The numbers below are calculated, not measured: work function, net spin moment per atom and density of states near the Fermi level for 13 films with (10-10) faces, obtained with PBEsol in GPAW 26.7.0.

| crystal | crystal structure | film | work function (eV) | net moment per atom (μB) | DOS within 0.2 eV of the Fermi level (states/eV per atom) |
|---|---|---|---|---|---|
| CoNi2O3(10-10) | P-3m1 | 5.0 Å | 5.74 | 0.5 | 1.1 |
| CoPd(10-10) | NiAs type | 9.2 Å | 5.00 | 1.1 | 1.2 |
| FeSe(10-10) | NiAs type | 6.4 Å | 4.89 | 0.9 | 1.2 |
| Al2CoNiCu2(10-10) | – | 7 Å, Co at the surface | 4.89 | 0.2 | 0.8 |
| CoAg(10-10) | R-3m | 6.2 Å | 4.69 | 0.9 | 1.1 |
| Co2Cu(10-10) | P-3m1 | 4.3 Å | 4.66 | 1.2 | 1.0 |
| MnNiTe2(10-10) | P-3m1 | 10.4 Å | 4.64 | 0.8 | 0.6 |
| FeGe(10-10) | P6/mmm | 9.9 Å | 4.53 | 0.8 | 0.7 |
| CrTe(10-10) | NiAs type | 3.5 Å | 4.52 | 2.0 | 0.3 |
| Mn3FeTe4(10-10) | P-3m1 | 3.5 Å | 4.48 | 1.7 | 0.8 |
| AlCo(10-10) | R-3m | 4.6 Å | 4.37 | 0.4 | 0.8 |
| NbFe2(10-10) | P6_3/mmc | 4.1 Å | 4.35 | 1.1 | 1.5 |
| HfMnGe(10-10) | P-62m | 17.0 Å | 3.84 | 0.6 | 0.9 |

There is no clear trend linking work function and net spin moment per atom among the entries here. The 3 crystals that contain tellurium have a mean net spin moment per atom of 1.5 μB, and the rest have a mean of 0.8 μB.